**Calculated band gap and mean nearest-neighbour distance for films that contain aluminium**

We now look at 7 films that contain aluminium. Their band gap and mean nearest-neighbour distance, as given below, come from r2SCAN calculations carried out in VASP 6.6.1.

| crystal | crystal structure | film | band gap (eV) | mean nearest-neighbour distance (Å) |
|---|---|---|---|---|
| ScAlN2(110) | P4/mmm | 10.7 Å | 1.75 | 2.0808 |
| AlAg3(100) | Pmmn | 6.9 Å | 0.00 | 2.8249 |
| AlNiCu(110) | I4mm | 8.2 Å | 0.00 | 2.4140 |
| GaAlAs2(11-20) | R3m | 6.1 Å | 0.60 | 2.4376 |
| Al3Ru2(101) | I4/mmm | 6.0 Å | 0.00 | 2.4887 |
| Al2InBP4(11-20) | P3m1 | 7.5 Å | 1.60 | 2.2051 |
| AlIn2SbAs2(010) | Imm2 | 6.4 Å | 0.23 | 2.6111 |

There is a general tendency for the band gap to be smaller in crystals whose mean nearest-neighbour distance is larger. Compare AlIn2SbAs2(010) with AlNiCu(110). Although the mean nearest-neighbour distance of AlIn2SbAs2(010) (2.6111 Å) is larger than that of AlNiCu(110) (2.4140 Å), the band gap of AlIn2SbAs2(010) (0.23 eV) is larger than that of AlNiCu(110) (0.00 eV).